## Crystals that contain yttrium compared by densities of states near the Fermi level

Calculations with LDA, run in GPAW, supplied the densities of states near the Fermi level of the 11 crystals that contain yttrium collected in the table below. The structures themselves were not optimized in this step but had already been relaxed with r2SCAN. The mean atomic mass listed in the table is not a result of the calculations. It follows directly from the chemical formula.

```
crystal	structure	mean atomic mass (u)	DOS within 0.2 eV of the Fermi level (states/eV per atom)
LuYTl6	P4/mmm	186.27	0.486
Y2TaAs3O	Immm	85.65	0.176
Y2GaInAs4	P4/mmm	82.76	0.458
Y2Mg3Cd5	Amm2	81.28	0.554
YAgSi	P-62m	74.95	0.165
Y2TaP3O	Immm	66.81	0.140
YWO4	Cmmm	56.12	0.436
YTi2S4I	P4/mmm	54.97	0.632
Y2AlSi2	Immm	52.19	0.482
YNiC2	Amm2	42.91	0.328
YNi2B2C	I4/mmm	39.99	0.494
```

The mean atomic mass and the density of states near the Fermi level show no clear connection in this table.